We calculate maximum atomic spin moments for 8 crystals of four elements with WC, running SIESTA, and list the results below. Before these calculations, another method, r2SCAN, relaxes the crystal structures. The mean atomic mass follows from the formula of each crystal and is no output of the calculations.

| crystal | max. spin moment of an atom (μB) | mean atomic mass (u) |
|---|---|---|
| Ba3Ta2NiO9 (P-3m1) | 1.6 | 65.10 |
| AlRuBi2O6 (R-3) | 0.7 | 64.20 |
| V3Pd3Pt2Ge2 (P3m1) | 2.1 | 100.75 |
| ScNb2VO8 (C222) | 1.6 | 34.14 |
| Li4Co3OF8 (Cm) | 2.7 | 23.28 |
| ZrRuPb2O6 (Fm-3m) | 1.3 | 70.27 |
| AlIn2RuO6 (R-3) | 0.8 | 45.37 |
| Ba2NbRuO6 (P4/mmm) | 0.7 | 56.46 |

In this table the maximum atomic spin moment and the mean atomic mass show no clear relation. For the 4 entries that contain ruthenium, the mean maximum atomic spin moment comes to 0.9 μB. The other entries give 2.0 μB.